Results for crystals that contain phosphorus: mean nearest-neighbour distance and shear modulus

The following table summarises mean nearest-neighbour distance and shear modulus for 18 crystals that contain phosphorus. The values were computed in UPET 0.3.1 at the PET-OMAD-S level.

| crystal | mean nearest-neighbour distance (Å) | shear modulus (GPa) |
|---|---|---|
| Ga2In3Sb4P (R3m) | 2.6291 | 22.84 |
| Mg4PBr5 (P-62m) | 2.5685 | 9.91 |
| AlIn5As3P3 (P3m1) | 2.5369 | 29.35 |
| KRh2P2 (I4/mmm) | 2.5288 | 36.87 |
| Ta6AsP5 (P-62m) | 2.5121 | 111.66 |
| Ga4Sb2AsP (R3m) | 2.4776 | 30.13 |
| Ta2Nb3P5 (R-3m) | 2.4762 | 67.59 |
| Al10Sb5As2P3 (Pm) | 2.4737 | 32.17 |
| GaIn4P5 (Imm2) | 2.4706 | 32.15 |
| Al3In2P5 (R3m) | 2.4091 | 36.28 |
| Al2GaIn3P6 (P1) | 2.4043 | 34.46 |
| In8AsP7 (Cm) | 2.4018 | 25.83 |
| AlGa2As2P (Cm) | 2.3910 | 38.14 |
| Ga5AsP4 (R3m) | 2.3607 | 43.53 |
| In8As4PN3 (R3m) | 2.3356 | 24.41 |
| GaP (R-3m) | 2.2852 | 42.55 |
| CdP4 (P2_1/c) | 2.2751 | 22.73 |
| Al6As2PN3 (Cm) | 2.0372 | 50.24 |

Within this set, the mean nearest-neighbour distance cannot be inferred from the shear modulus, as no clear relation between them is seen. The shear modulus is highest for Ta6AsP5, with 111.66 GPa, and lowest for Mg4PBr5, with 9.91 GPa.